Using VASP with r2SCAN, we computed the substitution energy and maximum gap near the Fermi level of 12 hafnium-doped crystals that contain oxygen. The results are listed in the table.

\begin{tabular}{lrrrr}
\hline
crystal & crystal structure & defect & substitution energy (eV) & max. gap near the Fermi level (eV) \\
\hline
ZrTiO4 & P2/c & Hf-doped, cell of 24 atoms & -0.27 & 3.5 \\
LiTaO3 & R3c & Hf-doped, cell of 40 atoms & 1.64 & 3.7 \\
NbAlO4 & C2/m & Hf-doped, cell of 36 atoms & 0.46 & 3.2 \\
Li2TaSbO6 & R3 & Hf-doped, cell of 40 atoms & 1.06 & 3.7 \\
ZnO & wurtzite & Hf-doped, cell of 36 atoms & -2.20 & 1.2 \\
MgO & rock salt & Hf-doped, cell of 54 atoms & 4.96 & 5.4 \\
LaY2Sc3O9 & Cm & Hf-doped, cell of 30 atoms & 1.53 & 3.6 \\
KLaTi2O6 & P4/mmm & Hf-doped, cell of 40 atoms & -1.09 & 2.3 \\
PbTiO3 & P4mm & Hf-doped, cell of 40 atoms & -2.69 & 2.7 \\
Zr3TiO8 & I-42m & Hf-doped, cell of 48 atoms & -0.30 & 3.8 \\
ZrO2 & Pca2\_1 & Hf-doped, cell of 24 atoms & -0.35 & 4.4 \\
LiBiO3 & R3c & Hf-doped, cell of 40 atoms & -6.73 & 1.2 \\
\hline
\end{tabular}

I found that a larger maximum gap near the Fermi level usually went together with a higher substitution energy. This did not hold for Hf-doped ZrO2 and Hf-doped LaY2Sc3O9. The maximum gap near the Fermi level of Hf-doped ZrO2 was larger, 4.4 eV against 3.6 eV, yet its substitution energy was lower, -0.35 eV against 1.53 eV. Each defect was neutral, and its energy was calculated for atoms exchanged with the pure elements.